This table holds calculated bulk modulus, longitudinal speed of sound and elastic constant C13 for 12 crystals that contain iridium. I ran the calculations in UPET at the PET-OMat-S level.

```
crystal     structure  bulk modulus (GPa)  longitudinal speed of sound (km/s)  C13 (GPa)
Fe2Ir7          P-31m                 121                                4.26      -13.9
LiIrS2          P-3m1                  76                                4.34       38.9
SrIrAs       P6_3/mmc                  80                                3.74       40.6
Co7Ir           P-6m2                 183                                5.41       92.8
TiAlIr           P3m1                 142                                4.87       93.6
Al3CoNiIr        P3m1                 178                                5.39       99.7
Al4NiIrRu2       R-3m                 195                                6.29      113.4
FeNi2Ir         P-3m1                 214                                5.19      133.8
Al5Rh4Ir         P4/m                 196                                5.96      146.1
CoIrRuSi6        P3m1                 165                                5.79      157.4
NiIr            P-3m1                 257                                5.00      164.0
Cu2Ir          I4/mmm                 197                                4.57      174.9
```

The bulk modulus of NiIr, 257 GPa, is the highest in the table, and that of LiIrS2, 76 GPa, is the lowest. As a rule, the bulk modulus and the elastic constant C13 rise together in this table, though not in every case.

I note Al4NiIrRu2 and CoIrRuSi6 as one departure from the rule. The bulk modulus of Al4NiIrRu2 (195 GPa) is higher than that of CoIrRuSi6 (165 GPa), and still its elastic constant C13, 113.4 GPa, is lower than 157.4 GPa. Separating out the 4 crystals that contain nickel gives a mean bulk modulus of 211 GPa for them and 145 GPa for the rest.